We calculated the lattice parameter a and density of states near the Fermi level of 9 crystals of space group P4/mmm at the r2SCAN+rVV10+SOC level with the unnamed plane-wave code. The values are listed in the table below.

| crystal | a (Å) | DOS within 0.2 eV of the Fermi level (states/eV per atom) |
|---|---|---|
| La2GaIn | 3.8294 | 0.504 |
| Al3Ni2Ru | 2.9622 | 0.334 |
| Al3Co2Ru | 2.8813 | 0.328 |
| InAg2Ge | 4.1763 | 0.315 |
| GaInAg2 | 4.1556 | 0.312 |
| InAg2Sn | 4.3653 | 0.303 |
| InAg2Au | 4.0704 | 0.270 |
| Al3Rh2Ru | 2.9748 | 0.250 |
| Al3Cu2Ru | 3.0070 | 0.177 |

The values of density of states near the Fermi level span the interval between 0.177 states/eV per atom, for Al3Cu2Ru, and 0.504 states/eV per atom, for La2GaIn. Within this set, the density of states near the Fermi level shows no systematic dependence on the lattice parameter a. A similar lattice parameter a does not imply a similar density of states near the Fermi level: Al3Ni2Ru and Al3Cu2Ru have a lattice parameter a of 2.9622 Å and 3.0070 Å respectively, whereas their densities of states near the Fermi level are 0.334 states/eV per atom and 0.177 states/eV per atom.